## Calculated elastic constant C12, elastic constant C44, shear modulus and density of crystals of two elements

Using SIESTA and optB88-vdW, we obtained the elastic constant C12, elastic constant C44, shear modulus and density of 7 crystals of two elements, listed in the table that follows.

| crystal | structure | C12 (GPa) | C44 (GPa) | shear modulus (GPa) | density (g/cm³) |
|---|---|---|---|---|---|
| HgTe | wurtzite | 42 | 8 | 10 | 7.45 |
| NiSn | CsCl type | 106 | 6 | 11 | 9.01 |
| CdSe | zinc blende | 45 | 21 | 14 | 5.36 |
| LaAg | CsCl type | 56 | 27 | 18 | 7.49 |
| GaN | zinc blende | 124 | 137 | 95 | 5.85 |
| TiPt3 | Cu3Au type | 187 | 135 | 107 | 17.03 |
| WP | WC type | 132 | 160 | 134 | 11.95 |

The density and the elastic constant C12 largely go together in this set: a higher density usually comes with a higher elastic constant C12. Compare LaAg and GaN. LaAg has the higher density, 7.49 g/cm³ against 5.85 g/cm³, yet the elastic constant C12 of LaAg, at 56 GPa, is lower than the 124 GPa of GaN. The density is highest for TiPt3 (17.03 g/cm³) and lowest for CdSe (5.36 g/cm³).